Calculated density of states near the Fermi level and net spin moment per atom of films with (001) faces

The table lists the density of states near the Fermi level and net spin moment per atom of 13 films with (001) faces, calculated with r2SCAN in the unnamed plane-wave code. Structural relaxation was carried out separately, with PBEsol, before these values were calculated.

```
crystal        crystal structure                     film  DOS within 0.2 eV of the Fermi level (states/eV per atom)  net moment per atom (μB)
Co(001)                      fcc                    3.5 Å                                                       0.67                     1.874
FeGe(001)                  P2_13                    6.9 Å                                                       0.58                     1.044
MnSi(001)                  P2_13                   11.2 Å                                                       0.57                     1.022
AlCo2Cu(001)                C2/c                    8.3 Å                                                       0.58                     0.820
FeMoSi2(001)                P2_1                    4.7 Å                                                       0.77                     0.788
Ni2Pt(001)                  Immm                    7.7 Å                                                       0.88                     0.661
Fe2MoB4(001)                Immm                    6.2 Å                                                       0.31                     0.582
AlCo(001)                   C2/m                    7.8 Å                                                       0.49                     0.551
NbVSe4(001)               P2_1/c                   11.5 Å                                                       0.42                     0.261
CrB(001)                    Cmcm                    8.7 Å                                                       0.56                     0.249
CoRuSi2(001)                P2_1                   13.7 Å                                                       0.32                     0.155
Sr2VO4(001)               I4/mmm                    6.3 Å                                                       0.38                     0.140
FeOsMoB4(001)                  –  12 Å, Os at the surface                                                       0.37                     0.102
```

Where the density of states near the Fermi level is higher, the net spin moment per atom is usually larger too, although the relation is not strict. Ni2Pt(001) and FeGe(001) run against this trend. The density of states near the Fermi level of Ni2Pt(001) is higher (0.88 states/eV per atom versus 0.58 states/eV per atom), while its net spin moment per atom is smaller (0.661 μB versus 1.044 μB). The density of states near the Fermi level of MnSi(001), 0.57 states/eV per atom, is close to that of CrB(001), 0.56 states/eV per atom. Their net spin moment per atom, however, is quite different, at 1.022 μB and 0.249 μB. The density of states near the Fermi level ranges from 0.31 states/eV per atom for Fe2MoB4(001) to 0.88 states/eV per atom for Ni2Pt(001).